Below are calculated volume per atom and Poisson's ratio for 10 crystals with the rock-salt structure. The method throughout is r2SCAN, and the code is VASP.

```
crystal  volume per atom (Å³)  Poisson's ratio
WC                       10.4             0.30
ZrC                      13.1             0.20
AlP                      16.0             0.28
GaP                      16.7             0.33
MgS                      17.5             0.21
PdSe                     18.1             0.39
LiBr                     20.2             0.24
InP                      20.7             0.29
YAs                      24.7             0.21
RbCl                     36.1             0.29
```

As far as this table goes, the volume per atom and the Poisson's ratio are not related in any obvious way.